Crystals of space group R-3m that contain carbon: Fermi velocity and mean nearest-neighbour distance

In this section we look at 12 crystals of space group R-3m that contain carbon, whose Fermi velocity and mean nearest-neighbour distance were calculated with PBE in VASP 6.6.1 and are given in the table below.

<table>
<tr><th>crystal</th><th>mean Fermi velocity (×10⁵ m/s)</th><th>mean nearest-neighbour distance (Å)</th></tr>
<tr><td>In2TeC</td><td>7.9</td><td>2.6289</td></tr>
<tr><td>Zr2SiC</td><td>5.5</td><td>2.4467</td></tr>
<tr><td>Hf2AsC</td><td>6.0</td><td>2.4384</td></tr>
<tr><td>ZrAlC2</td><td>4.4</td><td>2.2458</td></tr>
<tr><td>TaWC2</td><td>7.4</td><td>2.2092</td></tr>
<tr><td>Nb2CO</td><td>7.1</td><td>2.2090</td></tr>
<tr><td>NbWC2</td><td>6.9</td><td>2.2042</td></tr>
<tr><td>ScVC2</td><td>4.0</td><td>2.1524</td></tr>
<tr><td>NbVC2</td><td>4.7</td><td>2.1458</td></tr>
<tr><td>Ti2CO</td><td>4.4</td><td>2.1317</td></tr>
<tr><td>Ti2C</td><td>2.9</td><td>2.1144</td></tr>
<tr><td>TiVC2</td><td>4.0</td><td>2.1077</td></tr>
</table>

Of the crystals in the table, In2TeC has the largest mean nearest-neighbour distance, 2.6289 Å, and TiVC2 the smallest, 2.1077 Å. On the whole, crystals with a larger mean nearest-neighbour distance also tend to have a higher Fermi velocity, although the trend is not without exceptions.

Looking closely, Zr2SiC and TaWC2 do not fit the pattern. The mean nearest-neighbour distance is 2.4467 Å for Zr2SiC and 2.2092 Å for TaWC2, while the Fermi velocity is 5.5 ×10⁵ m/s for Zr2SiC and 7.4 ×10⁵ m/s for TaWC2, so the Fermi velocity of Zr2SiC is lower. We see the same kind of departure in ZrAlC2 and NbWC2. Of the two, ZrAlC2 has the larger mean nearest-neighbour distance, with 2.2458 Å against 2.2042 Å for NbWC2, and yet the Fermi velocity of ZrAlC2, 4.4 ×10⁵ m/s, is lower than that of NbWC2, 6.9 ×10⁵ m/s.